### Worked example: density of states near the Fermi level, density and volume per atom of crystals of space group P-6m2

The table below lists the calculated density of states near the Fermi level, density and volume per atom of 16 crystals of space group P-6m2, obtained with TPSS in VASP 6.6.1. The mean atomic mass is not a calculated result: it follows directly from the formula.

| crystal | DOS within 0.2 eV of the Fermi level (states/eV per atom) | density (g/cm³) | mean atomic mass (u) | volume per atom (Å³) |
|---|---|---|---|---|
| NiIr5 | 1.31 | 20.4 | 170 | 13.848 |
| NiRu5 | 0.97 | 11.9 | 94 | 13.116 |
| NiRh5 | 1.82 | 11.9 | 96 | 13.332 |
| TaNbCN | 0.52 | 11.1 | 75 | 11.221 |
| ZrHfN2 | 0.27 | 10.4 | 74 | 11.860 |
| NiMo5 | 1.13 | 9.9 | 90 | 15.065 |
| TiTaCN | 0.64 | 9.8 | 64 | 10.801 |
| BaCdPt | 0.36 | 8.6 | 148 | 28.765 |
| BaPtSb | 0.66 | 8.5 | 151 | 29.653 |
| BaPtGe | 0.86 | 8.5 | 135 | 26.490 |
| BaPtSn | 0.81 | 8.4 | 150 | 29.554 |
| ZrRuN2 | 0.69 | 8.2 | 55 | 11.132 |
| In7Bi | 0.52 | 7.7 | 127 | 27.194 |
| ZrVN2 | 0.50 | 6.8 | 43 | 10.319 |
| ZrTiN2 | 0.29 | 6.4 | 42 | 10.856 |
| TiNbAlC | 0.34 | 5.3 | 45 | 14.188 |

Mean atomic mass and volume per atom tend to move together here, a higher mean atomic mass mostly coming with a larger volume per atom. Compare NiIr5 with In7Bi. With 170 u against 127 u, NiIr5 has the higher mean atomic mass, and still its volume per atom is smaller: 13.848 Å³ against 27.194 Å³. Of all entries, BaPtSb shows the largest volume per atom (29.653 Å³), while ZrVN2 shows the smallest (10.319 Å³). The 4 crystals that contain barium have a mean volume per atom of 28.615 Å³. The others average 13.578 Å³.